Change in volume per atom and gap between filled and empty levels of point defects in crystals that contain hafnium, calculated values

I computed the change in volume per atom and gap between filled and empty levels for 8 point defects in crystals that contain hafnium with PBEsol, using VASP, and collect the results in the following table.

| crystal | crystal structure | defect | change in volume (%) | gap between filled and empty levels (eV) |
|---|---|---|---|---|
| Hf2GeSnO8 | Immm | Ta-doped, cell of 36 atoms | 0.181 | 0.00 |
| ZrHfO4 | Cmmm | Y-doped, cell of 24 atoms | 2.540 | 0.00 |
| SrHfSb2Te2 | Pmm2 | P-doped, −0.75% biaxial strain in the (100) plane, cell of 24 atoms | 0.769 | 0.00 |
| ZrHf2TiO8 | I-4 | La-doped, cell of 48 atoms | 2.448 | 0.00 |
| HfTiNi2O6 | R3 | Fe-doped, cell of 40 atoms | -0.577 | 0.11 |
| BaHf2PbO6 | Pmm2 | 4.17% N | 0.581 | 0.26 |
| ZrHfGe2O8 | P422 | Nb-doped, cell of 48 atoms | -0.507 | 0.81 |
| ZrHf3O8 | P-42m | Ti-doped, cell of 24 atoms | -1.435 | 3.49 |

Crystals with a larger gap between filled and empty levels mostly have a smaller change in volume per atom. I note an exception in BaHf2PbO6 with 4.17% N and Ta-doped Hf2GeSnO8: BaHf2PbO6 with 4.17% N has the larger gap between filled and empty levels (0.26 eV, against 0.00 eV for Ta-doped Hf2GeSnO8), while its change in volume per atom of 0.581 % is larger than the 0.181 % of Ta-doped Hf2GeSnO8.